**Results for crystals of space group Cmmm that contain silicon: density and volume per atom**

Calculations with r2SCAN in VASP provided the density and volume per atom of 12 crystals of space group Cmmm that contain silicon, which are listed in the table below. The mean atomic mass requires no calculation, since it is determined by the formula alone.

```
crystal,density (g/cm³),mean atomic mass (u),volume per atom (Å³)
WSi,12.29,106.0,14.3
NbW2MoSi8,7.90,65.1,13.7
ZrTaCo4Si4,8.01,62.0,12.9
HfTi2Si3,6.41,59.7,15.5
Hf3SiO8,8.58,57.6,11.2
Hf2SiSnO8,7.86,52.6,11.1
SiGe2PbO8,6.99,42.4,10.1
VSi,5.15,39.5,12.7
TiVSi2,4.73,38.7,13.6
Ti5V3Si8,4.63,38.6,13.8
Zn2SiO4,5.50,31.8,9.6
Si3SnO8,5.20,27.6,8.8
```

For most pairs of crystals, the one with the higher density also has the higher mean atomic mass. One counterexample is Hf3SiO8, whose density of 8.58 g/cm³ is higher than that of NbW2MoSi8 (7.90 g/cm³). Its mean atomic mass of 57.6 u is nevertheless lower than the 65.1 u found for NbW2MoSi8. The smaller density of NbW2MoSi8 relative to Hf3SiO8 comes from the volume per atom alone: 13.7 Å³ for NbW2MoSi8 and 11.2 Å³ for Hf3SiO8. This outweighs the heavier atoms of NbW2MoSi8. The density ranges from 4.63 g/cm³ for Ti5V3Si8 to 12.29 g/cm³ for WSi.